## Point defects in crystals that contain germanium and their outward shift of the neighbours, maximum shift of a host atom and maximum gap near the Fermi level

The table below lists outward shift of the neighbours, maximum shift of a host atom and maximum gap near the Fermi level for 6 point defects in crystals that contain germanium. All values are calculated, using PBE in Quantum ESPRESSO.

```
crystal    crystal structure                                                     defect  mean outward shift of neighbours (Å)  max. shift of a host atom (Å)  max. gap near the Fermi level (eV)
GeSe2                  I-42d                               Ge vacancy, cell of 23 atoms                                 −0.65                           0.91                                 1.3
Si3Ge3N8                  Pm                 Si vacancy (site 1 of 3), cell of 27 atoms                                  0.45                           0.87                                 2.1
Hf2SiGeO8                I-4          Si-on-Hf antisite (site 2 of 2), cell of 24 atoms                                 −0.04                           0.35                                 2.7
HfSiGe2O8                 P2  O vacancy (next to 1 Ge, 1 Hf and 1 Si), cell of 23 atoms                                 −0.08                           0.21                                 1.6
Si3GeO8                   C2          Ge-on-Si antisite (site 2 of 2), cell of 24 atoms                                  0.12                           0.17                                 4.4
Ge3N4                 P6_3/m                  N vacancy (site 2 of 2), cell of 27 atoms                                 −0.09                           0.10                                 1.3
```

There is a rough trend. A larger outward shift of the neighbours mostly comes with a larger maximum gap near the Fermi level. The trend breaks for the Si vacancy in Si3Ge3N8 and the Si-on-Hf antisite in Hf2SiGeO8. Their outward shifts of the neighbours are 0.45 Å and −0.04 Å, their maximum gaps near the Fermi level 2.1 eV and 2.7 eV. So the Si vacancy in Si3Ge3N8 has the larger outward shift of the neighbours but a smaller maximum gap near the Fermi level. The mean maximum gap near the Fermi level is 2.9 eV for the 3 crystals that contain oxygen. For all others it is 1.6 eV.